Listed below are the effective electron mass and minimum direct gap of 6 crystals that contain indium. The numbers come from calculations with rSCAN as the method and VASP as the code. Structural relaxation was not part of these runs. It had been done before, with HSE06. The column of mean atomic mass comes from the formula, not from the calculations.

| crystal | structure | mean atomic mass (u) | electron mass (mₑ) | minimum direct gap (eV) |
|---|---|---|---|---|
| InPF6 | R-3 | 32.47 | 0.752 | 5.3 |
| InAsF6 | R-3 | 37.97 | 0.767 | 4.4 |
| InSbF6 | R-3 | 43.82 | 0.820 | 3.9 |
| In3Os | P4_2/mnm | 133.67 | 0.561 | 0.9 |
| In3Ru | P4_2/mnm | 111.38 | 0.698 | 0.7 |
| In2Ag2TeSe3 | C2 | 101.24 | 0.060 | 0.4 |

The effective electron mass spans from 0.060 mₑ for In2Ag2TeSe3 to 0.820 mₑ for InSbF6. In most pairs of crystals, the one with the larger effective electron mass also has the larger minimum direct gap. The tendency does not hold for InSbF6 compared with InPF6. With 0.820 mₑ its effective electron mass is larger than the 0.752 mₑ of InPF6, while its minimum direct gap of 3.9 eV is smaller than 5.3 eV.